Surface energy and work function for a set of films that contain cobalt

Below you will find 17 films that contain cobalt with their surface energy and work function, all of them computed with r2SCAN in GPAW.

| crystal | crystal structure | film | surface energy (J/m²) | work function (eV) |
|---|---|---|---|---|
| CoPtSi2(001) | P2_1 | 14.1 Å | 0.931 | 5.03 |
| CoCuSn2(10-10) | P-3m1 | 10.3 Å | 1.181 | 4.39 |
| CoNiPdSi6(100) | Imm2 | 3.8 Å | 1.352 | 4.59 |
| CoIrSiGe(001) | P2_1 | 4.7 Å | 1.359 | 4.75 |
| CoGe(001) | P2_13 | 7.0 Å | 1.416 | 4.55 |
| TiCoSiGe(100) | Pmn2_1 | 7.6 Å | 1.471 | 4.55 |
| CoNi2Si6(100) | I4/mmm | 7.6 Å | 1.532 | 4.99 |
| Co2NiSi6(11-20) | P-3m1 | 7.5 Å | 1.796 | 5.10 |
| CoPtSiGe(100) | Pmn2_1 | 7.0 Å | 1.867 | 4.81 |
| CoSi(001) | P2_13 | 11.0 Å | 2.083 | 4.55 |
| Al2CoNi(110) | P4/mmm | 4.0 Å | 2.137 | 4.81 |
| TiTaAl3Co(010) | Amm2 | 7.3 Å | 2.153 | 4.22 |
| CoP(100) | Pnma | 7.5 Å | 2.231 | 5.20 |
| NbAlCo2(110) | P4/mmm | 5.9 Å | 2.453 | 4.36 |
| CoWP(001) | Pnma | 6.7 Å | 2.578 | 4.26 |
| CoNiSi2(010) | Pmn2_1 | 5.2 Å | 2.768 | 5.05 |
| VCoSi(110) | half-Heusler | 5.7 Å | 2.931 | 4.50 |

In this table, the surface energy and the work function are not related in any clear way. Of all the crystals here, VCoSi(110) has the highest surface energy (2.931 J/m²), while CoPtSi2(001) has the lowest (0.931 J/m²).